Oxygen-doped crystals compared by change in volume per atom and maximum gap near the Fermi level

The table below lists the change in volume per atom and maximum gap near the Fermi level of 8 oxygen-doped crystals, calculated with PBEsol in VASP.

| crystal | crystal structure | defect | change in volume (%) | max. gap near the Fermi level (eV) |
|---|---|---|---|---|
| GaB2N3 | Imm2 | O-doped, cell of 30 atoms | 1.209 | 2.4 |
| AlN | P6_3/mmc | O-doped, cell of 48 atoms | 0.794 | 3.2 |
| AlBN2 | C222 | O-doped, +3% biaxial strain in the (110) plane, cell of 32 atoms | 0.625 | 2.2 |
| Li5NCl2 | R-3m | O-doped, cell of 32 atoms | 0.151 | 2.2 |
| Sc3Ga2N5 | C2/m | O-doped, cell of 30 atoms | -0.070 | 0.9 |
| Sc5AlN6 | P2/m | O-doped, cell of 24 atoms | -0.344 | 0.2 |
| Sr2NCl | R-3m | O-doped, +1% biaxial strain in the (0001) plane, cell of 28 atoms | -0.999 | 1.7 |
| Ca3AsCl3 | Pm-3m | O-doped, cell of 28 atoms | -2.068 | 1.9 |

The largest maximum gap near the Fermi level in the table belongs to O-doped AlN (3.2 eV), the smallest to O-doped Sc5AlN6 (0.2 eV). Crystals with a larger maximum gap near the Fermi level mostly have a larger change in volume per atom as well, though not in every case. Against the tendency, O-doped Ca3AsCl3 shows a larger maximum gap near the Fermi level than O-doped Sc3Ga2N5 (1.9 eV vs. 0.9 eV), while its change in volume per atom is smaller (-2.068 % vs. -0.070 %).